**Mean nearest-neighbour distance and surface energy of films that contain zirconium**

For 12 films that contain zirconium, the mean nearest-neighbour distance and surface energy were calculated with MACE-MPA-0+D3(BJ) using MACE 0.3.16. The results are given in the table.

```
crystal         crystal structure    film  mean nearest-neighbour distance (Å)  surface energy (J/m²)
Sr2ZrTiO6(100)               I4/m   8.5 Å                                 2.06                   1.31
ZrSiSe(100)                P4/nmm  12.6 Å                                 2.65                   1.86
BaZrO3(100)                I4/mcm  11.9 Å                                 2.18                   1.35
ZrS2(100)                  Pca2_1  12.8 Å                                 2.48                   1.26
ZrTiPb2O6(010)               Amm2  16.1 Å                                 2.05                   0.99
Sr2ZrSnO6(100)               I4/m  11.6 Å                                 2.14                   1.40
BaSrZr2O6(100)              I-42m   5.9 Å                                 2.12                   1.15
ZrHfSe4(100)                I-4m2   5.3 Å                                 2.54                   0.37
ZrO2(100)                P4_2/mnm   4.9 Å                                 1.99                   1.21
ZrZnO3(11-20)                 R3c   7.9 Å                                 1.99                   1.32
ZrHfO4(010)                    Pc  15.1 Å                                 2.08                   1.92
Sr2ZrHfO6(100)               I4/m  11.6 Å                                 2.14                   1.42
```

In this set of crystals, the mean nearest-neighbour distance does not follow the surface energy in any clear way.